## A worked example: maximum atomic spin moment and mean nearest-neighbour distance in films with (100) faces

We calculated the maximum atomic spin moment and mean nearest-neighbour distance of 15 films with (100) faces with PBE, running the calculations in the unnamed code. The table gathers the results.

```
crystal,crystal structure,film,max. spin moment of an atom (μB),mean nearest-neighbour distance (Å)
Mn4Al2BiSb(100),–,"10 Å, Bi at the surface",3.3,2.59
FeNi3(100),I4/mmm,3.5 Å,3.0,2.41
Fe3Co2Pt(100),P2/m,19.0 Å,3.0,2.46
Y5Mn5Al3Ga2(100),–,"10 Å, Ga at the surface",2.9,2.64
FeNi(100),C2/m,16.5 Å,2.8,2.48
FeCo5Ru(100),–,"8 Å, Ru at the surface",2.6,2.44
Fe3C(100),Pnma,5.0 Å,2.5,1.95
FeMoAs2(100),Pmn2_1,6.7 Å,2.3,2.40
Mn3Fe3Si4Ge8(100),–,"9 Å, Si at the surface",2.2,2.38
Co4NiRh2(100),Imm2,3.9 Å,2.0,2.39
FeNiB2(100),I-4m2,5.9 Å,1.7,1.92
CsVAs2Te7(100),C2,10.6 Å,1.2,2.71
NiPt(100),C2/m,8.7 Å,0.9,2.60
Ni3Pt(100),C2/m,8.5 Å,0.8,2.51
HfCoNiSi2(100),I-4m2,5.6 Å,0.3,2.34
```

Plotting maximum atomic spin moment against mean nearest-neighbour distance for these crystals would give no clear trend. Start by finding the ends of the range. Mn4Al2BiSb(100) has the largest maximum atomic spin moment in the table, 3.3 μB, and HfCoNiSi2(100) has the smallest maximum atomic spin moment, 0.3 μB.